### Maximum atomic spin moment and density of states near the Fermi level for films with (110) faces that contain palladium

The table lists the maximum atomic spin moment and density of states near the Fermi level of 19 films with (110) faces that contain palladium. All values were calculated with r2SCAN in the unnamed code. The input structures had been relaxed with PBEsol first.

```
crystal             crystal structure                    film  max. spin moment of an atom (μB)  DOS within 0.2 eV of the Fermi level (states/eV per atom)
Mn2FeCuPd2Si2(110)                  –  8 Å, Cu at the surface                               4.1                                                       0.40
Mn2CrFePd2Si2(110)                  –  8 Å, Cr at the surface                               4.0                                                       0.51
Mn2NiPd(110)                        –  8 Å, Mn at the surface                               4.0                                                       0.54
Mn2FeCoPd2Si2(110)                  –  8 Å, Co at the surface                               4.0                                                       0.41
MnFePdSi(110)                   F-43m                   4.1 Å                               3.8                                                       0.58
MnCrNiPd(110)                       –  8 Å, Cr at the surface                               3.7                                                       0.69
MnCoNiPd(110)                       –  8 Å, Co at the surface                               3.7                                                       0.60
CoNiPd2(110)                     Pmm2                   6.4 Å                               2.2                                                       0.89
CoPd(110)                        Pmmm                   4.2 Å                               2.2                                                       0.76
Ni5Pd3Ru2(110)                      –  9 Å, Ru at the surface                               2.0                                                       0.98
Ni5Pd3Pt2(110)                      –  9 Å, Pt at the surface                               1.1                                                       1.14
NiAuPd2(110)                        –  8 Å, Au at the surface                               1.1                                                       0.94
NiPd(110)                      P4/mmm                   5.6 Å                               1.0                                                       1.16
NiCuPd2(110)                        –  8 Å, Cu at the surface                               1.0                                                       0.95
Ni6PdPt(110)                        –  8 Å, Pt at the surface                               0.9                                                       1.02
Ni3Pd(110)                          –  8 Å, Pd at the surface                               0.9                                                       1.09
Ni5Cu2Pd3(110)                      –  9 Å, Cu at the surface                               0.9                                                       1.12
Ni6AuPd(110)                        –  8 Å, Au at the surface                               0.9                                                       1.04
InNi6Pd(110)                        –  8 Å, In at the surface                               0.8                                                       0.93
```

The density of states near the Fermi level spans from 0.40 states/eV per atom for Mn2FeCuPd2Si2(110) to 1.16 states/eV per atom for NiPd(110). A larger maximum atomic spin moment usually goes with a lower density of states near the Fermi level in this table. Ni5Pd3Pt2(110) goes against this. Its maximum atomic spin moment is larger than that of InNi6Pd(110) (1.1 μB against 0.8 μB). Yet its density of states near the Fermi level is higher (1.14 states/eV per atom against 0.93 states/eV per atom). The 7 crystals that contain manganese have a mean density of states near the Fermi level of 0.53 states/eV per atom. The rest average 1.00 states/eV per atom.